### Bulk modulus, Poisson's ratio, mean nearest-neighbour distance and shear modulus computed for crystals that contain carbon

Below are calculated values of the bulk modulus, Poisson's ratio, mean nearest-neighbour distance and shear modulus for 6 crystals that contain carbon, obtained with HSE03 in the unnamed plane-wave code.

| crystal | bulk modulus (GPa) | Poisson's ratio | mean nearest-neighbour distance (Å) | shear modulus (GPa) |
|---|---|---|---|---|
| Zr3HfCN3 (Pm-3m) | 268 | 0.218 | 2.29 | 185.87 |
| HfTi3CN3 (Pm-3m) | 292 | 0.224 | 2.16 | 197.73 |
| HfNb3CN3 (Pm-3m) | 322 | 0.273 | 2.22 | 171.75 |
| HfTa3CN3 (Pm-3m) | 338 | 0.286 | 2.22 | 168.78 |
| Cu2AgC3S3N3 (Cm) | 35 | 0.349 | 1.50 | 11.58 |
| CuAg2C3S3N3 (Cm) | 29 | 0.367 | 1.52 | 8.45 |

The mean nearest-neighbour distance is largest for Zr3HfCN3 (2.29 Å) and smallest for Cu2AgC3S3N3 (1.50 Å). The Poisson's ratio tends to run against the mean nearest-neighbour distance, being lower for most crystals whose mean nearest-neighbour distance is larger. HfTa3CN3 and HfTi3CN3 go against this tendency: with a mean nearest-neighbour distance of 2.22 Å, HfTa3CN3 exceeds HfTi3CN3 (2.16 Å) in this respect, yet its Poisson's ratio, 0.286, is higher than that of HfTi3CN3, 0.224.